Formation energy and lattice parameter a of crystals with the half-Heusler structure

The table below lists the formation energy and lattice parameter a of 11 crystals with the half-Heusler structure, which I calculated with MS2 in GPAW 26.7.0.

```
crystal  formation energy (eV/atom)  a (Å)
LiAlSn                       -0.218   6.40
LiAlSi                       -0.240   5.91
LiAlGe                       -0.320   5.98
NbFeSb                       -0.360   5.89
TaInPt                       -0.393   6.18
LiAgO                        -0.569   5.34
LiAgS                        -0.651   5.97
ScAuSn                       -0.866   6.43
TiRhAs                       -0.903   5.85
HfRhAs                       -0.952   6.02
ZrRhAs                       -1.044   6.05
```

There is no consistent pattern linking formation energy to lattice parameter a among these entries. I find the largest lattice parameter a for ScAuSn, 6.43 Å, and the smallest lattice parameter a for LiAgO, 5.34 Å.